The following values of minimum direct gaps were calculated for 17 crystals of space group Fm-3m that contain oxygen with HSE06@PBE, using GPAW. The calculations used structures previously relaxed with r2SCAN. The mean atomic mass in the table is taken from the chemical formula, not from the calculations.

| crystal | minimum direct gap (eV) | mean atomic mass (u) |
|---|---|---|
| K2TaSbO6 | 4.66 | 48 |
| Sr2AlBiO6 | 1.94 | 51 |
| Ba3WO6 | 4.45 | 69 |
| Sr2NbInO6 | 5.71 | 48 |
| Ca2ZrHfO6 | 5.39 | 45 |
| Sr2ZrPbO6 | 4.43 | 57 |
| Sr2ZrSnO6 | 5.90 | 48 |
| ZrGe2SnO6 | 3.04 | 45 |
| Sr2YSbO6 | 5.52 | 48 |
| CaMoPb2O6 | 3.49 | 65 |
| LiHf2BiO6 | 2.46 | 67 |
| SrSn2PbO6 | 3.17 | 63 |
| KLaHf2O6 | 4.93 | 63 |
| Na2TaNbO6 | 3.79 | 42 |
| Ba2YNbO6 | 4.88 | 55 |
| ZrSnPb2O6 | 3.67 | 72 |
| Sr2LiReO6 | 3.51 | 46 |

Of the crystals listed, Sr2ZrSnO6 has the largest minimum direct gap (5.90 eV) and Sr2AlBiO6 the smallest minimum direct gap (1.94 eV). The mean atomic mass and the minimum direct gap show no clear relation in this table.